Crystals that contain indium compared by band gaps

We calculated the band gaps of 10 crystals that contain indium with r2SCAN+rVV10, running the calculations in VASP 6.6.1. The table gathers the results. Before these calculations, the crystal structures had been relaxed with a different method, PBE. The mean atomic mass was not calculated in the usual sense. You can get it from the formula alone.

```
crystal	band gap (eV)	mean atomic mass (u)
Al3InP4 (P-43m)	2.03	40.0
AlIn (Fd-3m)	0.00	70.9
SrAl2In2 (Imm2)	0.00	74.2
Sc4InN5 (R-3m)	0.85	36.5
In3SbAsN (Cm)	0.00	92.5
YSc3In3N7 (I4mm)	0.62	47.6
AlGaIn2N4 (Pm)	0.93	47.8
InAlN2 (Pmc2_1)	1.65	42.5
InP (zinc blende)	0.89	72.9
In2Au3SnBi3 (P3m1)	0.00	174.0
```

- A close match in mean atomic mass does not mean a close match in band gap. With 74.2 u and 72.9 u, SrAl2In2 and InP are nearly equal in mean atomic mass, yet their band gap is 0.00 eV and 0.89 eV.
- In this table, mean atomic mass and band gap tend to pull against each other, with a higher mean atomic mass in most cases pairing with a smaller band gap.
- AlGaIn2N4 and Sc4InN5 run against this tendency. AlGaIn2N4 has the higher mean atomic mass of the two (47.8 u and 36.5 u), while its band gap is larger (0.93 eV and 0.85 eV).
- Judging by mean atomic mass alone, you might expect the trend to hold for InP and YSc3In3N7, since InP has the higher mean atomic mass (72.9 u against 47.6 u). It does not hold here either: the band gap of InP, 0.89 eV, is larger than the 0.62 eV found for YSc3In3N7.